## Progress table: mean nearest-neighbour distance, minimum direct gap and formation energy of crystals that contain scandium

In this round I calculated mean nearest-neighbour distance, minimum direct gap and formation energy for 13 crystals that contain scandium using SIESTA 5.4.2 with WC, and I list the values here. Unlike the other columns, the mean atomic mass needs no calculation beyond the formula.

| crystal | mean nearest-neighbour distance (Å) | minimum direct gap (eV) | mean atomic mass (u) | formation energy (eV/atom) |
|---|---|---|---|---|
| Y2ScAlO6 (C2/m) | 1.9856 | 4.2 | 34.57 | -3.5927 |
| ScAlO3 (R-3c) | 1.9152 | 4.0 | 23.99 | -3.3788 |
| La2ScAlO6 (C2/m) | 2.0252 | 4.0 | 44.58 | -3.6054 |
| LuScO3 (P3m1) | 2.1465 | 3.9 | 53.58 | -3.6504 |
| Sc2AlGaO6 (Cm) | 1.9052 | 3.8 | 28.26 | -3.0867 |
| Sc2AlInO6 (R3) | 1.9860 | 3.7 | 32.77 | -2.9903 |
| Ba2ScTaO6 (Fm-3m) | 2.1887 | 3.0 | 59.66 | -3.4306 |
| ScGaO3 (R-3c) | 1.8795 | 3.0 | 32.54 | -2.7173 |
| ScInO3 (R-3c) | 2.0711 | 1.8 | 41.55 | -2.5731 |
| ScAlGaInS6 (R3) | 2.4472 | 1.6 | 44.88 | -1.0996 |
| ScInCu2O4 (P-3m1) | 1.9100 | 1.0 | 43.86 | -1.8539 |
| ScAlGaInSe6 (R3) | 2.5888 | 0.8 | 73.03 | -0.8744 |
| Na2ScTe2F (Cmmm) | 2.5855 | 0.6 | 60.86 | -1.5721 |

I see a general tendency for a higher mean atomic mass to go with a larger mean nearest-neighbour distance. I note an exception in ScInCu2O4 compared with Sc2AlInO6: its mean atomic mass is higher (43.86 u versus 32.77 u), while its mean nearest-neighbour distance is smaller (1.9100 Å versus 1.9860 Å). La2ScAlO6 and ScAlGaInS6 have nearly the same mean atomic mass (44.58 u and 44.88 u), yet their mean nearest-neighbour distance differs clearly, at 2.0252 Å against 2.4472 Å. Among these results, ScGaO3 has the smallest mean nearest-neighbour distance (1.8795 Å) and ScAlGaInSe6 the largest mean nearest-neighbour distance (2.5888 Å). These results do not establish that all of the crystals can be made. Some of them exist so far only on paper.